Crystals of three elements, bulk modulus, Poisson's ratio, mean nearest-neighbour distance and shear modulus

Below are bulk modulus, Poisson's ratio, mean nearest-neighbour distance and shear modulus for 15 crystals of three elements. The values were computed with PET-MAD-S 1.6, using UPET.

```
crystal	bulk modulus (GPa)	Poisson's ratio	mean nearest-neighbour distance (Å)	shear modulus (GPa)
HfNb3N4 (C2/m)	274.1	0.2219	2.241	187
ZrWC2 (Pmm2)	258.0	0.2742	2.230	137
PtIrMo6 (Pm-3)	211.1	0.3417	2.548	75
Al2CoRu (P4/mmm)	202.5	0.2304	2.526	133
Ta4NbP5 (P-6m2)	165.2	0.2244	2.530	112
Ti2N2O (I4/mmm)	161.7	0.3710	1.888	46
B5As2P3 (C2)	154.6	0.1488	1.985	142
ScIrSb (P-62m)	135.2	0.3651	2.743	40
ZrAlAg (Imma)	109.6	0.2451	2.811	67
Li6MoO6 (R-3)	94.1	0.2694	1.912	51
GaInS3 (R-3)	88.1	0.3589	2.438	27
CaZn3Cu2 (P6/mmm)	76.0	0.2893	2.611	37
AlIn5P6 (P-4m2)	66.7	0.2905	2.513	32
BaAlSi (P-6m2)	55.6	0.2055	2.852	41
LaTlHg2 (Heusler)	50.8	0.4128	3.236	9
```

Poisson's ratio and shear modulus tend to move in opposite directions: where Poisson's ratio is higher, shear modulus is mostly lower. The tendency does not hold for ZrWC2 and BaAlSi. Although the Poisson's ratio of ZrWC2 (0.2742) is higher than that of BaAlSi (0.2055), its shear modulus (137 GPa) is higher than that of BaAlSi (41 GPa). The 3 crystals that contain phosphorus have a mean Poisson's ratio of 0.2212, the others one of 0.2988.